For 9 crystals of three elements, the table gives maximum zone-centre phonon frequency without LO shift and bulk modulus. The values come from PET-OMAD-S calculations run in UPET 0.3.1.

```
crystal,"max. phonon at Γ, no LO shift (cm⁻¹)",bulk modulus (GPa)
In7As2P5 (C2),331.21,61.63
HfTiS4 (Pc),397.60,77.80
Cu3Au3Bi2 (Amm2),196.14,103.51
Al4CuPt (R-3m),291.92,107.02
TiNbSi2 (Cmmm),387.89,146.85
Pt2SiGe (Pmma),339.99,178.33
Hf3NbN4 (Cmmm),574.78,254.95
Hf2TaC3 (Immm),645.66,257.20
Hf2Ru5N7 (C2/m),589.66,273.51
```

- As a rule, the entries with a higher bulk modulus are also those with a higher maximum zone-centre phonon frequency without LO shift.
- The trend does not hold for Cu3Au3Bi2 and In7As2P5. Although the bulk modulus of Cu3Au3Bi2 is higher (103.51 GPa versus 61.63 GPa), its maximum zone-centre phonon frequency without LO shift is lower (196.14 cm⁻¹ versus 331.21 cm⁻¹).
- Of all entries, Hf2Ru5N7 has the highest bulk modulus (273.51 GPa) and In7As2P5 the lowest (61.63 GPa).